Boron vacancies, computed outward shift of the neighbours and maximum shift of a host atom

The table lists outward shift of the neighbours and maximum shift of a host atom for 8 boron vacancies, calculated with rev-vdW-DF2 in VASP.

| crystal | crystal structure | defect | mean outward shift of neighbours (Å) | max. shift of a host atom (Å) |
|---|---|---|---|---|
| AlB3N4 | Pm | B vacancy (site 1 of 3), cell of 31 atoms | 0.2 | 0.492 |
| AlB2N3 | Cm | B vacancy, cell of 35 atoms | 0.2 | 0.435 |
| BSbN2 | P-3m1 | B vacancy, cell of 31 atoms | 0.3 | 0.395 |
| BPS4 | I222 | B vacancy, +2.4% biaxial strain in the (001) plane, cell of 35 atoms | 0.2 | 0.227 |
| GaBSbN | R3m | B vacancy, cell of 27 atoms | 0.1 | 0.189 |
| BN | P-6m2 | B vacancy (site 1 of 2), cell of 35 atoms | 0.1 | 0.108 |
| BP | P-6m2 | B vacancy (site 2 of 2), cell of 35 atoms | -0.1 | 0.093 |
| NbBSe | R-3m | B vacancy, cell of 23 atoms | 0.0 | 0.072 |

A larger maximum shift of a host atom generally goes with a larger outward shift of the neighbours, though not in every case. Compare the B vacancy in AlB3N4 and the B vacancy in BSbN2: maximum shift of a host atom is 0.492 Å and 0.395 Å, outward shift of the neighbours is 0.2 Å and 0.3 Å. So the B vacancy in AlB3N4 has the larger maximum shift of a host atom but the smaller outward shift of the neighbours.